## Minimum optical phonon frequency and Drude plasma energy calculated for crystals of three elements

Calculations with PBEsol, run in Quantum ESPRESSO, gave the minimum optical phonon frequency and Drude plasma energy of 7 crystals of three elements, which are listed in the table.

```
crystal            min. optical phonon at Γ (cm⁻¹)  Drude plasma energy (eV)
NbMoN (P3m1)                                 131.1                      6.50
TiTaGe2 (Pmmm)                                96.4                      5.56
HfCo2Si2 (I4/mmm)                            143.7                      4.50
SrRh2P2 (I4/mmm)                              98.7                      4.35
HfTiN2 (P-6m2)                               191.7                      4.34
AlGaCo2 (Heusler)                            230.9                      4.16
NbAlRu2 (Heusler)                            202.2                      1.59
```

A higher minimum optical phonon frequency tended to go with a lower Drude plasma energy in this set. Against this tendency, NbMoN had a higher minimum optical phonon frequency than TiTaGe2 (131.1 cm⁻¹ against 96.4 cm⁻¹) but a Drude plasma energy that was higher (6.50 eV against 5.56 eV).